Calculated values of the mean nearest-neighbour distance, elastic constant C44 and bulk modulus are reported for 16 crystals that contain calcium. UPET was used throughout, with PET-MAD-S 1.6 as the method.

```
crystal      structure  mean nearest-neighbour distance (Å)  C44 (GPa)  bulk modulus (GPa)
NaCaLaBr6         P312                                 2.93         15                23.5
Ca2BiCl           P3m1                                 2.90          1                25.4
Ca4Li2ZnCd        R-3m                                 3.26         14                25.7
Ca4GaSb           R-3m                                 3.11         22                31.8
CaLiIn2          F-43m                                 3.14          9                37.4
Ca3AsCl3         Pm-3m                                 2.87         22                39.3
SrCaCd4Sb4       P-3m1                                 2.96         17                41.2
Ca2Y2Bi2C        P-6m2                                 2.79         33                47.6
CaClF           P4/nmm                                 2.55         34                50.8
Ca2ClF3            R3m                                 2.36         24                52.3
CaCdPF          P4/nmm                                 2.53         16                61.7
BaCaGa4P4        P-3m1                                 2.56         53                62.0
Ba2CaF6          P-3m1                                 2.49         30                65.3
Ca2Cu2AsP        P-6m2                                 2.59         42                69.2
Ca2PbF6          P-3m1                                 2.37         39                79.0
Ca3Hf3Ge2C2      P-4m2                                 2.45         51                93.6
```

In most cases, the bulk modulus is higher where the elastic constant C44 is higher. This tendency does not hold for Ca2Y2Bi2C and CaCdPF. Although Ca2Y2Bi2C has the higher elastic constant C44 of the two (33 GPa against 16 GPa), its bulk modulus, 47.6 GPa, is lower than that of CaCdPF, 61.7 GPa. Averaged over the 3 crystals that contain cadmium, the elastic constant C44 is 16 GPa. For the rest of the table, the average is 29 GPa. Among the crystals considered, BaCaGa4P4 has the highest elastic constant C44, at 53 GPa, while the lowest elastic constant C44, 1 GPa, is obtained for Ca2BiCl.